The table lists the maximum zone-centre phonon frequency without LO shift and volume per atom of 8 crystals of four elements, as calculated with PBEsol in VASP.

| crystal | max. phonon at Γ, no LO shift (cm⁻¹) | volume per atom (Å³) |
|---|---|---|
| HfTiGe2O6 (P4/mmm) | 824 | 12.4 |
| HfTiSiC (Pmn2_1) | 582 | 13.5 |
| Na2LiSbO4 (P-6m2) | 792 | 13.0 |
| ZnCdTeSe (Pmm2) | 184 | 28.0 |
| BaHf2SnO6 (Pmm2) | 730 | 14.1 |
| TaNbTl2O6 (P4/mmm) | 722 | 13.1 |
| Al2Ga2Sb3N (P-4m2) | 352 | 23.7 |
| Ba2TaSbO6 (R-3) | 754 | 15.2 |

In most cases, the crystals with a higher maximum zone-centre phonon frequency without LO shift are those with a smaller volume per atom. An exception is found in Ba2TaSbO6 and HfTiSiC: although the maximum zone-centre phonon frequency without LO shift of Ba2TaSbO6 is higher (754 cm⁻¹ against 582 cm⁻¹), its volume per atom is larger than that of HfTiSiC (15.2 Å³ against 13.5 Å³). For the 5 crystals that contain oxygen, the maximum zone-centre phonon frequency without LO shift averages 764 cm⁻¹. The other crystals average 373 cm⁻¹.